This entry collects the electron affinity, minimum direct gap and mean nearest-neighbour distance of 19 films with (100) faces. The values are results of PBEsol calculations performed with GPAW.

\begin{tabular}{lrrrrr}
\hline
crystal & crystal structure & film & electron affinity (eV) & minimum direct gap (eV) & mean nearest-neighbour distance (Å) \\
\hline
AlNO4(100) & P2\_1 & 7.8 Å & 5.7 & 2.254 & 1.413 \\
Si2CN4(100) & Aea2 & 11.0 Å & 2.9 & 3.754 & 1.486 \\
CsCNO(100) & Pnma & 7.8 Å & 1.3 & 4.417 & 1.656 \\
Al2O3(100) & C2/m & 5.8 Å & 2.8 & 4.259 & 1.796 \\
BaCaZr2O6(100) & Imm2 & 5.8 Å & 1.5 & 3.475 & 2.066 \\
Ag2S(100) & Cmcm & 4.7 Å & 3.6 & 2.146 & 2.358 \\
AlGa4As5(100) & Imm2 & 4.0 Å & 3.7 & 1.623 & 2.407 \\
AlIn4SbP4(100) & I-4 & 14.0 Å & 3.7 & 1.075 & 2.491 \\
AlIn2As3(100) & I-4m2 & 4.2 Å & 3.7 & 1.560 & 2.505 \\
PbBrF(100) & P4/nmm & 8.3 Å & 3.2 & 3.288 & 2.535 \\
GaIn2SbAs2(100) & Imm2 & 8.6 Å & 3.9 & 0.955 & 2.549 \\
BaCdPF(100) & P4/nmm & 8.6 Å & 2.5 & 1.165 & 2.552 \\
Cd2TeSe(100) & Pmn2\_1 & 6.7 Å & 3.9 & 1.483 & 2.634 \\
RbLiS(100) & P4/nmm & 6.5 Å & 1.9 & 2.129 & 2.686 \\
BaClF(100) & P4/nmm & 4.4 Å & 1.6 & 5.709 & 2.694 \\
AlGa2Bi3(100) & I-4m2 & 4.5 Å & 3.8 & 0.695 & 2.709 \\
NbBiTe4(100) & Pmn2\_1 & 5.7 Å & 4.5 & 0.427 & 2.737 \\
LiAg2Br3(100) & Cmmm & 8.4 Å & 4.2 & 1.741 & 2.757 \\
Ge2Sb2Te5(100) & P-1 & 10.2 Å & 4.3 & 0.428 & 2.791 \\
\hline
\end{tabular}

At the upper end of the range in electron affinity stands AlNO4(100), with 5.7 eV. At the lower end stands CsCNO(100), with 1.3 eV. A tendency is apparent: the minimum direct gap is mostly smaller in those crystals where the electron affinity is larger.

The tendency does not hold for AlNO4(100) and AlIn4SbP4(100). With an electron affinity of 5.7 eV, AlNO4(100) lies above AlIn4SbP4(100) at 3.7 eV, yet the minimum direct gap of AlNO4(100) is larger, with 2.254 eV against 1.075 eV. An additional case of this kind is given by Ag2S(100) and BaCdPF(100), for which the larger electron affinity belongs to Ag2S(100) (3.6 eV, compared with 2.5 eV for BaCdPF(100)), whereas the minimum direct gap of Ag2S(100) is larger (2.146 eV, compared with 1.165 eV). A mean electron affinity of 1.9 eV is found for the 3 crystals that contain barium, and one of 3.6 eV for all other crystals in the table.